Films with (110) faces compared by electron affinity and minimum direct gap

Calculations with WC, run in SIESTA 5.4.2, provide the electron affinity and minimum direct gap of the 7 films with (110) faces in the table below. PBEsol provides the relaxed crystal structures that these calculations start from.

| crystal | crystal structure | film | electron affinity (eV) | minimum direct gap (eV) |
|---|---|---|---|---|
| GaCuTe2(110) | I-42d | 6.4 Å | 4.60 | 0.54 |
| HgS(110) | zinc blende | 12.5 Å | 4.68 | 0.64 |
| MgSiAs2(110) | I-42d | 8.4 Å | 4.21 | 0.90 |
| AlAs(110) | zinc blende | 14.1 Å | 4.49 | 1.33 |
| GaN(110) | zinc blende | 11.3 Å | 4.10 | 1.66 |
| InAs(110) | zinc blende | 4.3 Å | 3.47 | 1.79 |
| SnC(110) | zinc blende | 8.9 Å, H-capped | 2.70 | 1.94 |

In most cases, a crystal with a larger electron affinity shows a smaller minimum direct gap. The tendency does not hold for HgS(110) and GaCuTe2(110). Although HgS(110) has a larger electron affinity (4.68 eV against 4.60 eV), its minimum direct gap is larger than that of GaCuTe2(110) (0.64 eV against 0.54 eV).